The following table contains band gap, ionisation energy and electron affinity for 17 films with (100) faces. The values were calculated with VASP 6.6.1 at the r2SCAN level. The calculations were performed on structures previously relaxed at the PBEsol level.

```
crystal	crystal structure	film	band gap (eV)	ionisation energy (eV)	electron affinity (eV)
CsHF2(100)	I4/mcm	15.3 Å	7.25	7.916	0.67
SiO2(100)	Pna2_1	5.1 Å	6.37	8.807	2.44
Al2O3(100)	C2/m	22.9 Å	5.16	7.112	1.96
ZrSiO4(100)	I-4m2	3.7 Å	4.34	7.669	3.33
ZrO2(100)	Pca2_1	5.3 Å	4.23	7.655	3.43
TiO2(100)	P4_2/mnm	6.9 Å	2.51	8.196	5.69
Ag2S(100)	Cmcm	4.6 Å	2.36	5.677	3.31
WO3(100)	P4/ncc	10.5 Å	1.75	8.991	7.24
Ga2BSb2As(100)	Imm2	4.0 Å	1.10	4.980	3.88
Al3As2P(100)	I-4m2	6.0 Å	0.54	5.658	5.11
TeSe5(100)	C2	15.8 Å	0.54	5.713	5.18
In5SbAs4(100)	I-4m2	6.6 Å	0.41	4.882	4.47
AgIO4(100)	I-42m	13.0 Å	0.39	6.859	6.47
TiVO4(100)	P-42_1m	9.1 Å	0.30	5.836	5.53
Pb3Te2S(100)	I4/mmm	11.1 Å	0.22	4.532	4.31
Al4GaAs5(100)	I-4	4.5 Å	0.19	4.788	4.60
AlGaInN3(100)	C2/m	7.5 Å	0.18	6.522	6.34
```

- Of all entries, the ionisation energy is highest for WO3(100) (8.991 eV) and lowest for Pb3Te2S(100) (4.532 eV).
- Where the ionisation energy is higher, the band gap is, as a rule, larger too.
- This tendency is not followed by WO3(100) and Al2O3(100). Although WO3(100) has the higher ionisation energy (8.991 eV against 7.112 eV), its band gap is smaller (1.75 eV against 5.16 eV).
- When the 8 crystals that contain oxygen are taken separately, their mean ionisation energy is 7.641 eV, against 5.630 eV for all others.